## Formation energies for crystals of two elements, as calculated

Calculations with PBE in Quantum ESPRESSO give the formation energies for the 10 crystals of two elements in the table below. The mean atomic mass is fixed by the composition, so it is given here without any calculation.

```json
[
  {"crystal": "Nb3O8", "structure": "Cmmm", "mean atomic mass (u)": 36.97, "formation energy (eV/atom)": -2.4025},
  {"crystal": "TiS", "structure": "R-3m", "mean atomic mass (u)": 39.96, "formation energy (eV/atom)": -1.3608},
  {"crystal": "Pt7Si4", "structure": "P-6m2", "mean atomic mass (u)": 134.35, "formation energy (eV/atom)": -0.4088},
  {"crystal": "NbP4", "structure": "P4/mmm", "mean atomic mass (u)": 43.36, "formation energy (eV/atom)": -0.2834},
  {"crystal": "TiCr2", "structure": "P6_3/mmc", "mean atomic mass (u)": 50.62, "formation energy (eV/atom)": -0.0907},
  {"crystal": "Mg2Cu5", "structure": "I4/mmm", "mean atomic mass (u)": 52.33, "formation energy (eV/atom)": -0.0377},
  {"crystal": "Ti5Nb", "structure": "Cm", "mean atomic mass (u)": 55.37, "formation energy (eV/atom)": 0.0471},
  {"crystal": "In5Cu2", "structure": "I4/mmm", "mean atomic mass (u)": 100.17, "formation energy (eV/atom)": 0.0855},
  {"crystal": "GaBi", "structure": "NiAs type", "mean atomic mass (u)": 139.35, "formation energy (eV/atom)": 0.1144},
  {"crystal": "GeSn", "structure": "P-3m1", "mean atomic mass (u)": 95.67, "formation energy (eV/atom)": 0.1239}
]
```

In most of the table, the mean atomic mass grows with the formation energy, so that a higher formation energy tends to come with a higher mean atomic mass. One exception: Mg2Cu5 has a higher formation energy than Pt7Si4 (-0.0377 eV/atom against -0.4088 eV/atom), while its mean atomic mass is lower (52.33 u against 134.35 u). The formation energy is highest for GeSn, at 0.1239 eV/atom, and lowest for Nb3O8, at -2.4025 eV/atom.